**Calculated density and lattice parameter a of crystals of space group Fm-3m that contain bromine**

Listed below are 14 crystals of space group Fm-3m that contain bromine with their density and lattice parameter a. All values were computed with SevenNet-0 using SevenNet 0.13.0.

```
crystal     density (g/cm³)   a (Å)
Tl2SeBr6               5.43  10.576
Cs2InAuBr6             5.00  11.199
Cs2PtBr6               4.71  10.983
Cs2InAgBr6             4.54  11.232
Cs2LiInBr6             4.22  11.095
Cs2SeBr6               4.02  11.080
K2CuPbBr6              4.02  11.098
Cs2LiLaBr6             3.94  11.450
Rb2SnBr6               3.87  10.973
Cs2TeBrF6              3.79  10.093
K2SnBr6                3.55  10.816
K2SeBr6                3.45  10.702
K3PBr6                 2.81  11.403
K3LaBr6                2.76  12.104
```

At the two ends of the range in lattice parameter a stand K3LaBr6, with 12.104 Å, and Cs2TeBrF6, with 10.093 Å. No clear relation between lattice parameter a and density is apparent in this table.